For 14 crystals of space group P1, I calculated the effective hole mass, band gap and effective electron mass with PBE, using GPAW 26.7.0. The values are collected below. The crystal structures had been relaxed with PBEsol before these calculations. The mean atomic mass requires no calculation beyond the formula itself.

```json
[
  {"crystal": "AlGa2In2As5", "mean atomic mass (u)": 77.07, "hole mass (mₑ)": 0.081, "band gap (eV)": 0.46, "electron mass (mₑ)": 0.03},
  {"crystal": "Ga4In2As3P3", "mean atomic mass (u)": 68.85, "hole mass (mₑ)": 0.119, "band gap (eV)": 0.69, "electron mass (mₑ)": 0.05},
  {"crystal": "Ga6Sb2AsP3", "mean atomic mass (u)": 69.14, "hole mass (mₑ)": 0.119, "band gap (eV)": 0.61, "electron mass (mₑ)": 0.06},
  {"crystal": "Ga4InAs2P3", "mean atomic mass (u)": 63.65, "hole mass (mₑ)": 0.154, "band gap (eV)": 1.10, "electron mass (mₑ)": 0.07},
  {"crystal": "AlGa4InAs3P3", "mean atomic mass (u)": 61.53, "hole mass (mₑ)": 0.156, "band gap (eV)": 0.97, "electron mass (mₑ)": 0.09},
  {"crystal": "Rb2Au2IBr5", "mean atomic mass (u)": 109.13, "hole mass (mₑ)": 0.230, "band gap (eV)": 0.30, "electron mass (mₑ)": 0.14},
  {"crystal": "AlGaIn2Te6", "mean atomic mass (u)": 109.19, "hole mass (mₑ)": 0.315, "band gap (eV)": 0.62, "electron mass (mₑ)": 0.15},
  {"crystal": "AlGa6InO12", "mean atomic mass (u)": 37.61, "hole mass (mₑ)": 3.648, "band gap (eV)": 2.21, "electron mass (mₑ)": 0.24},
  {"crystal": "Y2Sc6AlGaN10", "mean atomic mass (u)": 34.22, "hole mass (mₑ)": 0.478, "band gap (eV)": 0.39, "electron mass (mₑ)": 0.27},
  {"crystal": "Al6Ga4In2As3P9", "mean atomic mass (u)": 48.91, "hole mass (mₑ)": 0.246, "band gap (eV)": 1.39, "electron mass (mₑ)": 0.34},
  {"crystal": "Si2As3PO14", "mean atomic mass (u)": 26.79, "hole mass (mₑ)": 2.398, "band gap (eV)": 2.79, "electron mass (mₑ)": 0.51},
  {"crystal": "HfSiSnO6", "mean atomic mass (u)": 46.81, "hole mass (mₑ)": 3.836, "band gap (eV)": 3.30, "electron mass (mₑ)": 0.62},
  {"crystal": "Si2AsP3O14", "mean atomic mass (u)": 22.40, "hole mass (mₑ)": 2.486, "band gap (eV)": 3.85, "electron mass (mₑ)": 0.74},
  {"crystal": "Y2TaNbO8", "mean atomic mass (u)": 48.30, "hole mass (mₑ)": 1.895, "band gap (eV)": 2.77, "electron mass (mₑ)": 1.49}
]
```

On the whole, the effective hole mass follows the effective electron mass: where the effective electron mass is larger, the effective hole mass is usually larger too. One departure from the trend: Y2TaNbO8 has a larger effective electron mass than AlGa6InO12 (1.49 mₑ versus 0.24 mₑ), while its effective hole mass is smaller (1.895 mₑ versus 3.648 mₑ). At the upper end of the effective electron mass values is Y2TaNbO8 with 1.49 mₑ. At the lower end is AlGa2In2As5 with 0.03 mₑ.